Listed are 10 hydrogen interstitials with their maximum gap near the Fermi level and maximum atomic spin moment, as calculated with r2SCAN in GPAW.

| crystal | crystal structure | defect | max. gap near the Fermi level (eV) | max. spin moment of an atom (μB) |
|---|---|---|---|---|
| SiO2 | C2 | H interstitial, cell of 25 atoms | 4.88 | 0.262 |
| Al2O3 | R-3c | H interstitial, cell of 41 atoms | 3.17 | 0.261 |
| HfTiO4 | Pc | H interstitial, cell of 25 atoms | 2.96 | 0.440 |
| KBr | CsCl type | H interstitial, cell of 33 atoms | 2.45 | 0.217 |
| TaVO5 | Pnma | H interstitial, cell of 29 atoms | 2.29 | 0.258 |
| MgO | rock salt | H interstitial, cell of 33 atoms | 2.13 | 0.216 |
| CaH2 | Pnma | H interstitial, cell of 25 atoms | 1.93 | 0.062 |
| AlN | wurtzite | H interstitial, cell of 37 atoms | 1.91 | 0.210 |
| Rb2PbCl6 | Fm-3m | H interstitial, cell of 37 atoms | 1.52 | 0.220 |
| MgSiAs2O8 | Amm2 | H interstitial, cell of 25 atoms | 0.91 | 0.195 |

Maximum gap near the Fermi level and maximum atomic spin moment tend to rise together, a larger maximum gap near the Fermi level mostly going with a larger maximum atomic spin moment. The tendency does not hold for the H interstitial in MgO and the H interstitial in Rb2PbCl6: the maximum gap near the Fermi level of the H interstitial in MgO is larger (2.13 eV against 1.52 eV), while its maximum atomic spin moment is smaller (0.216 μB against 0.220 μB). Among these crystals the maximum gap near the Fermi level is largest for the H interstitial in SiO2 (4.88 eV) and smallest for the H interstitial in MgSiAs2O8 (0.91 eV).